## Crystals of space group P-3m1 that contain nitrogen: densities of states near the Fermi level

This table contains calculated densities of states near the Fermi level for 6 crystals of space group P-3m1 that contain nitrogen. Method: revPBE. Program: FLEUR MaX-R8.1. Lattice parameters and atomic positions come from an earlier relaxation with PBEsol. The mean atomic mass is not a calculated result. It follows from the chemical formula.

```json
[
  {"crystal": "Nb4Si2CN", "DOS within 0.2 eV of the Fermi level (states/eV per atom)": 0.40, "mean atomic mass (u)": 56.7},
  {"crystal": "Nb4Ru2CN", "DOS within 0.2 eV of the Fermi level (states/eV per atom)": 0.67, "mean atomic mass (u)": 75.0},
  {"crystal": "Hf4Al2CN", "DOS within 0.2 eV of the Fermi level (states/eV per atom)": 0.33, "mean atomic mass (u)": 99.2},
  {"crystal": "Nb4Al2CN", "DOS within 0.2 eV of the Fermi level (states/eV per atom)": 0.40, "mean atomic mass (u)": 56.5},
  {"crystal": "WMoN2", "DOS within 0.2 eV of the Fermi level (states/eV per atom)": 0.43, "mean atomic mass (u)": 77.0},
  {"crystal": "Zr4Al2CN", "DOS within 0.2 eV of the Fermi level (states/eV per atom)": 0.36, "mean atomic mass (u)": 55.6}
]
```

The density of states near the Fermi level is highest for Nb4Ru2CN (0.67 states/eV per atom) and lowest for Hf4Al2CN (0.33 states/eV per atom). The data give no consistent trend of mean atomic mass with density of states near the Fermi level. Splitting the table into the 3 crystals that contain aluminium and the rest gives a mean density of states near the Fermi level of 0.36 states/eV per atom for the first group and 0.50 states/eV per atom for the second.